The table below lists the substitution energy and distance to the site's neighbours of 8 niobium-doped crystals, calculated with SevenNet-l3i5+D3(BJ) in SevenNet.

| crystal | crystal structure | defect | substitution energy (eV) | mean distance to neighbours (Å) |
|---|---|---|---|---|
| ZrGe3O8 | Immm | Nb-doped, cell of 24 atoms | -2.22 | 2.03 |
| Sn2Se3S | P3m1 | Nb-doped, cell of 24 atoms | -1.35 | 2.62 |
| WMoSe2S2 | P3m1 | Nb-doped, cell of 24 atoms | -0.50 | 2.51 |
| TaAs | I4_1md | Nb-doped, cell of 36 atoms | -0.30 | 2.61 |
| ScTaSiGeO8 | I-4m2 | Nb-doped, cell of 48 atoms | 1.21 | 2.15 |
| HfTi3O8 | Cm | Nb-doped, cell of 36 atoms | 1.55 | 2.01 |
| Hf2TeSeS2 | Pm | Nb-doped, cell of 24 atoms | 1.76 | 2.65 |
| Zr3HfO8 | Amm2 | Nb-doped, cell of 24 atoms | 3.20 | 1.95 |

Sorting by distance to the site's neighbours does not bring the substitution energy into any recognisable order. The substitution energy ranges from -2.22 eV for Nb-doped ZrGe3O8 to 3.20 eV for Nb-doped Zr3HfO8. For Nb-doped ZrGe3O8, the distance to the site's neighbours is 2.03 Å and the substitution energy -2.22 eV. For Nb-doped HfTi3O8, the figures are 2.01 Å and 1.55 eV, so a similar distance to the site's neighbours comes with a clearly different substitution energy. The defects are neutral, and their energies are for atoms exchanged with the pure elements.